The following 15 crystals that contain germanium were calculated with PBE in SIESTA 5.4.2. The table gives their mean nearest-neighbour distance and density. No calculation is needed for the mean atomic mass, which is fixed by the formula.

<table>
<tr><th>crystal</th><th>structure</th><th>mean nearest-neighbour distance (Å)</th><th>mean atomic mass (u)</th><th>density (g/cm³)</th></tr>
<tr><td>GeO2</td><td>P6_3/mmc</td><td>1.7502</td><td>34.88</td><td>2.6</td></tr>
<tr><td>SiGeO4</td><td>P2_1</td><td>1.6931</td><td>27.45</td><td>3.2</td></tr>
<tr><td>CaGe</td><td>Cmcm</td><td>2.8792</td><td>56.35</td><td>3.7</td></tr>
<tr><td>Mg4SiGeO8</td><td>F-43m</td><td>1.8447</td><td>23.28</td><td>3.8</td></tr>
<tr><td>GeO2</td><td>P4_12_12</td><td>1.7924</td><td>34.88</td><td>3.8</td></tr>
<tr><td>Si2GeN4</td><td>Pm</td><td>1.7720</td><td>26.40</td><td>3.8</td></tr>
<tr><td>Si3Ge4Sn2C</td><td>R3m</td><td>2.3874</td><td>62.42</td><td>4.6</td></tr>
<tr><td>CoNi3SiGe3</td><td>Pm</td><td>2.3388</td><td>60.12</td><td>7.5</td></tr>
<tr><td>LaNi2Ge2</td><td>I4/mmm</td><td>2.5776</td><td>80.31</td><td>7.5</td></tr>
<tr><td>Co2Ag2SiGe3</td><td>Pm</td><td>2.4206</td><td>72.45</td><td>7.6</td></tr>
<tr><td>CoNi6IrSi4Ge4</td><td>Pm</td><td>2.3455</td><td>62.89</td><td>7.8</td></tr>
<tr><td>TaNbSi2Ge2</td><td>Cm</td><td>2.7120</td><td>79.21</td><td>8.4</td></tr>
<tr><td>RuGe</td><td>CsCl type</td><td>2.6459</td><td>86.85</td><td>10.1</td></tr>
<tr><td>NiPtGe2</td><td>P2_1/m</td><td>2.4288</td><td>99.76</td><td>10.7</td></tr>
<tr><td>PdPt3Si2Ge2</td><td>Pm</td><td>2.4806</td><td>111.64</td><td>11.4</td></tr>
</table>

The largest and smallest values of mean nearest-neighbour distance are found for CaGe (2.8792 Å) and SiGeO4 (1.6931 Å) respectively. In general, a higher mean atomic mass goes with a larger mean nearest-neighbour distance in this table. One exception is NiPtGe2 compared with CaGe. Its mean atomic mass of 99.76 u exceeds the 56.35 u of CaGe, while its mean nearest-neighbour distance of 2.4288 Å is smaller than the 2.8792 Å of CaGe.

Compared with measurement, PBE usually gives slightly larger volumes and correspondingly slightly lower densities.